### Computed density of states near the Fermi level and net spin moment per atom of films that contain hafnium

This table holds the density of states near the Fermi level and net spin moment per atom that I calculated for 9 films that contain hafnium. The calculations were done with PBE in Quantum ESPRESSO.

| crystal | crystal structure | film | DOS within 0.2 eV of the Fermi level (states/eV per atom) | net moment per atom (μB) |
|---|---|---|---|---|
| HfTi2NbSi4(010) | – | 10 Å, Nb at the surface | 0.7 | 0.06 |
| Zr3Hf2Fe(11-20) | – | 10 Å, Fe at the surface | 1.1 | 0.02 |
| ZrHfTi2Si4(010) | – | 10 Å, Zr at the surface | 0.6 | 0.09 |
| Hf2TiVSi4(100) | – | 7 Å, V at the surface | 0.6 | 0.18 |
| Hf2CoNiSi2(110) | – | 8 Å, Ni at the surface | 0.8 | 0.01 |
| HfTi2TaSi4(010) | – | 10 Å, Ta at the surface | 0.7 | 0.05 |
| Hf2CrN3(10-10) | P-3m1 | 11.0 Å | 0.4 | 0.23 |
| HfCoSi(110) | half-Heusler | 10.2 Å | 0.9 | 0.00 |
| Sr2HfRuO6(100) | I4/m | 11.4 Å | 0.2 | 0.20 |

The largest value of net spin moment per atom in this set, 0.23 μB, is that of Hf2CrN3(10-10). The smallest, 0.00 μB, is that of HfCoSi(110). Crystals with a higher density of states near the Fermi level mostly have a smaller net spin moment per atom. This does not hold for Zr3Hf2Fe(11-20) and Hf2CoNiSi2(110). Although Zr3Hf2Fe(11-20) has the higher density of states near the Fermi level (1.1 states/eV per atom against 0.8 states/eV per atom), its net spin moment per atom of 0.02 μB is larger than that of Hf2CoNiSi2(110), 0.01 μB. Among the entries, 6 crystals contain silicon. Their mean net spin moment per atom comes to 0.07 μB, while the remaining crystals give 0.15 μB.